## Computed change in volume per atom and density of states near the Fermi level in point defects in crystals that contain molybdenum

For 16 point defects in crystals that contain molybdenum, the change in volume per atom and density of states near the Fermi level were calculated with r2SCAN in GPAW, and the results are collected in the table.

| crystal | crystal structure | defect | change in volume (%) | DOS within 0.4 eV of the Fermi level (states/eV per atom) |
|---|---|---|---|---|
| Mo3Si5C8 | P3m1 | 12.5% N | -1.64 | 0.39 |
| Al10CoMo | R-3 | 10% Zn | -1.08 | 0.33 |
| TaWMo2 | P2/m | 25% Ti | -0.07 | 0.56 |
| HfNb2Mo3N6 | P-6m2 | 16.7% C | 0.34 | 0.38 |
| TaMoN2 | P-3m1 | 25% C | 1.58 | 0.31 |
| WMoSi3Ge | P4mm | 16.7% Zn, +2% biaxial strain in the (001) plane | 1.70 | 0.35 |
| W3MoSi8 | P2/m | 12.5% As | 2.09 | 0.20 |
| Ru6WMo | P-6m2 | 16.7% Ag | 2.25 | 0.74 |
| Ta2WMo | C2/m | 20% Bi | 2.48 | 0.67 |
| Cu2Ru3Mo | P-6m2 | 16.7% Au | 2.56 | 0.94 |
| TiMo3CN3 | P3m1 | 16.7% B | 2.61 | 0.46 |
| TiMoSi2 | Pmn2_1 | 25% Zr | 2.69 | 0.51 |
| WMoC | Pnc2 | 25% F | 4.24 | 0.57 |
| MoN | P6_3mc | 12.5% Se | 8.90 | 0.41 |
| WMoSi4 | P2_1/m | 12.5% Bi | 9.21 | 0.23 |
| MoB2 | P6/mmm | S-doped, cell of 24 atoms | 14.28 | 0.28 |

Of the crystals in the table, Cu2Ru3Mo with 16.7% Au has the highest density of states near the Fermi level at 0.94 states/eV per atom, and W3MoSi8 with 12.5% As has the lowest, at 0.20 states/eV per atom. There is no obvious connection here between the change in volume per atom and the density of states near the Fermi level. Although their change in volume per atom is almost identical, at 2.56 % for Cu2Ru3Mo with 16.7% Au and 2.61 % for TiMo3CN3 with 16.7% B, the two differ clearly in density of states near the Fermi level, with 0.94 states/eV per atom and 0.46 states/eV per atom.